# Table of net spin moment per atom and formation energy for crystals that contain chromium

Using GPAW 26.7.0 with PBE, I obtained net spin moment per atom and formation energy for 11 crystals that contain chromium. These are listed in the table. I did not calculate the mean atomic mass. It is taken from the formula of each crystal.

```
crystal,structure,net moment per atom (μB),mean atomic mass (u),formation energy (eV/atom)
CrSb,P6_3/mmc,1.5,86.88,0.401
KCrH3,cubic perovskite,0.8,18.82,0.015
BaCr2Bi2O,P4/mmm,1.0,112.55,-0.554
TaCrN2,P-6,0.3,65.24,-0.593
TiCrCN,Pmmm,0.0,31.47,-0.711
Cr4AlCuS8,F-43m,0.9,39.64,-0.782
NbVCrN3,P-62c,0.2,39.64,-0.861
CrSe2O6,P2_1/c,0.2,33.99,-1.089
CrCoCl2F2,Cmmm,0.2,36.64,-1.343
MnCrO3,R-3,0.2,30.99,-1.713
CrReO4,Immm,0.0,50.37,-1.724
```

I find the highest formation energy for CrSb (0.401 eV/atom) and the lowest for CrReO4 (-1.724 eV/atom). As a rule, the formation energy is higher where the net spin moment per atom is larger, though not in every case. An exception is CrSe2O6: its net spin moment per atom (0.2 μB) is larger than that of TiCrCN (0.0 μB), yet its formation energy (-1.089 eV/atom) is lower than that of TiCrCN (-0.711 eV/atom). I separated the 4 crystals that contain oxygen from the rest. Their mean formation energy is -1.270 eV/atom, that of the rest -0.553 eV/atom.